We calculated the volume per atom and density of 14 crystals that contain nickel with r2SCAN in VASP. The results are collected in the table below. The column with the mean atomic mass was not calculated. It is obtained from the formula of each crystal.

```
crystal        structure  volume per atom (Å³)  density (g/cm³)  mean atomic mass (u)
Al3Ni               R-3m                14.068            4.121                    35
BaNiS3          P6_3/mmc                21.644            4.484                    58
Co2NiPdSi8          C2/m                13.293            5.285                    42
Co2Ni2PtSi10         R3m                13.276            5.930                    47
NiRuSi2           P4/mmm                11.705            7.659                    54
In2NiSn          Heusler                21.298            7.934                   102
NiWO4               P2/c                10.647            7.968                    51
Ni3Cu3Si2           Pmm2                10.971            8.001                    53
NiRuSi             P-62m                12.167            8.546                    63
Ni3Sb         Cu3Au type                12.603            9.811                    74
NiPd5Ge3            Amm2                14.551           10.254                    90
Fe2Ni9Pt            Cmmm                11.213           10.305                    70
ZrTa5NiGe2          Amm2                16.949           13.062                   133
NiPtIr2             Pmmm                13.704           19.333                   160
```

NiPtIr2 has the highest density, 19.333 g/cm³. Al3Ni has the lowest, 4.121 g/cm³. The table shows a tendency for the density to increase with the mean atomic mass. Some crystals do not fit this tendency. The tendency does not hold for BaNiS3 and NiWO4. For BaNiS3, the mean atomic mass is 58 u and the density is 4.484 g/cm³. For NiWO4, they are 51 u and 7.968 g/cm³. So BaNiS3 has the higher mean atomic mass but the lower density. BaNiS3 is less dense than NiWO4 even though its atoms are heavier. The reason is that its atoms take up more room: the volume per atom is 21.644 Å³ for BaNiS3 and 10.647 Å³ for NiWO4. Density is the mean atomic mass divided by the volume per atom, so the larger volume outweighs the heavier atoms. A further exception is In2NiSn compared with NiRuSi. The mean atomic mass of In2NiSn is higher (102 u versus 63 u), while its density is lower (7.934 g/cm³ versus 8.546 g/cm³). The volume per atom explains the result. For In2NiSn it is 21.298 Å³, and for NiRuSi it is 12.167 Å³. Because density equals mean atomic mass over volume per atom, the larger volume makes In2NiSn the less dense crystal, although its atoms are heavier. If we take the 3 crystals that contain platinum, their average density is 11.856 g/cm³. The remaining crystals average 7.920 g/cm³.